**Table of lattice parameter a and band gap for crystals of the ReO3 type**

This table gives the lattice parameter a and band gap for 9 crystals of the ReO3 type. The values come from calculations with LDA, done in SIESTA.

| crystal | a (Å) | band gap (eV) |
|---|---|---|
| AlF3 | 3.566 | 7.64 |
| ScF3 | 3.958 | 6.33 |
| InF3 | 4.112 | 3.58 |
| WO3 | 3.785 | 0.40 |
| TlH3 | 3.874 | 0.00 |
| WS3 | 4.612 | 0.00 |
| BiH3 | 4.133 | 0.00 |
| BH3 | 2.825 | 0.00 |
| ReO3 | 3.722 | 0.00 |

No clear link between the lattice parameter a and the band gap can be seen here. InF3 and BiH3 are close in lattice parameter a (4.112 Å, 4.133 Å). They differ clearly in band gap (3.58 eV, 0.00 eV). Of all crystals in the table, WS3 has the largest lattice parameter a, at 4.612 Å. The smallest lattice parameter a belongs to BH3, at 2.825 Å. Band gaps calculated with LDA are usually smaller than measured ones.